Band gap and mean nearest-neighbour distance in a set of films that contain tellurium

Below are 19 films that contain tellurium. Their band gap and mean nearest-neighbour distance come from PBE calculations carried out in GPAW.

```
crystal	crystal structure	film	band gap (eV)	mean nearest-neighbour distance (Å)
TeO3(100)	Pnma	7.9 Å	0.665	1.886
CuBiTeO(100)	P4/nmm	6.1 Å	0.000	2.386
Bi2TeO2(101)	I4/mmm	11.5 Å	0.598	2.416
GaCuTe2(110)	I-42d	6.5 Å	0.519	2.567
IrTe2(10-10)	CdI2 type	10.2 Å	0.000	2.603
Ga2Te3(010)	Cc	12.9 Å	0.621	2.613
ZnTe(10-10)	wurtzite	15.1 Å	1.461	2.630
Ta2NbTe6(010)	Cm	3.6 Å	0.000	2.686
LiInTe2(110)	I-42d	9.2 Å	1.676	2.748
Ge2TeSe(10-10)	–	7 Å, Se at the surface	0.160	2.768
CdTe(10-10)	wurtzite	8.1 Å	1.385	2.783
HgCdTe2(11-20)	R3m	7.1 Å	1.036	2.814
ZrTe(010)	Pnma	7.6 Å	0.000	2.820
Na2Li4Te3(111)	–	11 Å, Na at the surface	1.651	2.849
Ge2SnTe3(11-20)	–	13 Å, Sn at the surface	0.186	2.876
TaTe4(100)	P4/mcc	13.3 Å	0.000	2.896
TlAgTe(010)	Pnma	9.9 Å	1.232	2.908
Pb3TeSe2(100)	Immm	12.8 Å	1.003	2.948
Ba2Te3(110)	I4_1md	7.0 Å	0.738	3.158
```

The mean nearest-neighbour distance ranges from 1.886 Å for TeO3(100) to 3.158 Å for Ba2Te3(110). The mean nearest-neighbour distance does not follow the band gap in any clear way here.